For 8 crystals of space group P3m1, the table gives the elastic constant C11, elastic constant C33 and mean nearest-neighbour distance as obtained from MACE-MPA-0 calculations carried out with MACE.

```
crystal	C11 (GPa)	C33 (GPa)	mean nearest-neighbour distance (Å)
Sc2AlGaN4	245.6	210.98	1.986
HgSiPN	133.2	191.92	2.005
Si11Pb	132.3	146.48	2.391
ZnSnAsP	103.2	79.26	2.495
ScCuTe2	89.8	92.35	2.666
Ga3InSb4	78.7	93.61	2.702
In2Au4Pd3Sb3	70.0	91.62	2.746
Mg2Zn3CdTe6	62.2	75.16	2.739
```

The elastic constant C33 ranges from 75.16 GPa for Mg2Zn3CdTe6 to 210.98 GPa for Sc2AlGaN4. As a rule, though not always, a crystal with a higher elastic constant C11 also has a higher elastic constant C33. ZnSnAsP and Ga3InSb4 go against this trend. ZnSnAsP has the higher elastic constant C11 of the two (103.2 GPa against 78.7 GPa), yet its elastic constant C33, 79.26 GPa, is lower than that of Ga3InSb4, 93.61 GPa.